A table of distance to the site's neighbours and maximum gap near the Fermi level for germanium-doped crystals

The table below lists the distance to the site's neighbours and maximum gap near the Fermi level of 10 germanium-doped crystals, all calculated with PBE in VASP 6.6.1.

| crystal | crystal structure | defect | mean distance to neighbours (Å) | max. gap near the Fermi level (eV) |
|---|---|---|---|---|
| CaAs2O6 | P-31m | Ge-doped, cell of 27 atoms | 1.9184 | 3.29 |
| Ga3AlN4 | Pmc2_1 | Ge-doped, cell of 32 atoms | 1.9355 | 1.82 |
| CaSiSnO5 | C2/c | Ge-doped, cell of 32 atoms | 1.9450 | 3.22 |
| SnF2 | P4_12_12 | Ge-doped, cell of 24 atoms | 2.0838 | 3.34 |
| B3SbAs2 | Cm | Ge-doped, cell of 36 atoms | 2.1298 | 0.92 |
| MgAlGaO4 | R3m | Ge-doped, cell of 28 atoms | 2.1860 | 1.42 |
| Al3GaB2P6 | Cm | Ge-doped, cell of 36 atoms | 2.3385 | 0.71 |
| Y2ScInN4 | I-4m2 | Ge-doped, cell of 32 atoms | 2.3649 | 0.35 |
| GaP | wurtzite | Ge-doped, cell of 36 atoms | 2.4244 | 1.04 |
| Ga7As2P5 | R3m | Ge-doped, cell of 42 atoms | 2.4404 | 0.72 |

- The maximum gap near the Fermi level is largest for Ge-doped SnF2, at 3.34 eV, and smallest for Ge-doped Y2ScInN4, at 0.35 eV.
- The maximum gap near the Fermi level and the distance to the site's neighbours tend to move in opposite directions: where the maximum gap near the Fermi level is larger, the distance to the site's neighbours is usually smaller.
- Ge-doped SnF2 and Ge-doped Ga3AlN4 go against this tendency. Ge-doped SnF2 has the larger maximum gap near the Fermi level (3.34 eV against 1.82 eV), yet its distance to the site's neighbours is larger: 2.0838 Å against 1.9355 Å.
- A second exception appears when Ge-doped GaP is compared with Ge-doped Al3GaB2P6. Ge-doped GaP has the larger maximum gap near the Fermi level (1.04 eV against 0.71 eV), yet its distance to the site's neighbours of 2.4244 Å is larger than the 2.3385 Å found for Ge-doped Al3GaB2P6.
- For the 3 crystals that contain oxygen, the maximum gap near the Fermi level averages 2.64 eV, whereas the remaining crystals have a mean of 1.27 eV.